Let us work through a set of 12 crystals of three elements. Their minimum direct gap and mean nearest-neighbour distance were calculated with SIESTA at the PBE level and are listed below. One column is different: the mean atomic mass is simply taken from the formula of each crystal.

```
crystal,structure,mean atomic mass (u),minimum direct gap (eV),mean nearest-neighbour distance (Å)
RbLi2H3,P-3m1,17,2.4,2.33
GaAlN2,R-3m,31,2.5,2.08
MgGa2O4,Imma,33,2.2,1.95
YAlN2,P4/mmm,36,0.3,2.30
VInO4,I4_1/amd,38,2.3,1.80
Sc2Sn2O7,Fd-3m,40,2.5,2.12
CaCdO2,P4/mmm,46,1.0,2.40
GeSn3O8,I-42m,46,0.3,1.99
ScInN2,Pmmn,47,1.7,2.26
W3TeO12,Amm2,54,1.0,1.88
HfGeO3,Amm2,60,3.0,1.99
Al2CdSe4,spinel,69,1.4,2.61
```

The mean nearest-neighbour distance ranges from 1.80 Å for VInO4 up to 2.61 Å for Al2CdSe4. In this set of crystals, knowing the mean nearest-neighbour distance tells us little about the minimum direct gap.